For 13 point defects in crystals that contain silicon, we calculated the gap between filled and empty levels and maximum atomic spin moment with PBEsol, using Quantum ESPRESSO. The results are collected in the table below.

\begin{tabular}{lrrrr}
\hline
crystal & crystal structure & defect & gap between filled and empty levels (eV) & max. spin moment of an atom (μB) \\
\hline
Si2CN4 & Aea2 & Si vacancy, cell of 27 atoms & 0.071 & 0.32 \\
Si3GeO8 & P-4 & As-doped, cell of 24 atoms & 1.068 & 0.32 \\
SiGeO4 & Cmmm & N-doped, cell of 24 atoms & 0.462 & 0.54 \\
Li2TiSiO5 & P4/nmm & Li-on-Ti antisite, cell of 36 atoms & 0.000 & 0.90 \\
SiO2 & rutile & N-doped, cell of 24 atoms & 0.597 & 0.53 \\
TiSi2GeO8 & Immm & P-doped, cell of 36 atoms & 0.000 & 0.34 \\
TiSiO4 & P2\_1 & 4.17\% N & 0.381 & 0.50 \\
TiSi3O8 & Immm & As-doped, cell of 36 atoms & 0.101 & 0.28 \\
Si4GeSnN8 & P1 & Al-doped, cell of 28 atoms & 0.000 & 0.10 \\
Si2GeO6 & C2 & 16.7\% N & 0.705 & 0.54 \\
SiCO4 & P1 & Al-doped, cell of 24 atoms & 0.000 & 0.11 \\
Zr3SiO8 & P-43m & V-doped, cell of 48 atoms & 0.000 & 0.73 \\
Mg2SiO4 & Imma & Mg vacancy (site 2 of 3), cell of 27 atoms & 0.000 & 0.48 \\
\hline
\end{tabular}

In this table, the maximum atomic spin moment and the gap between filled and empty levels show no clear relation.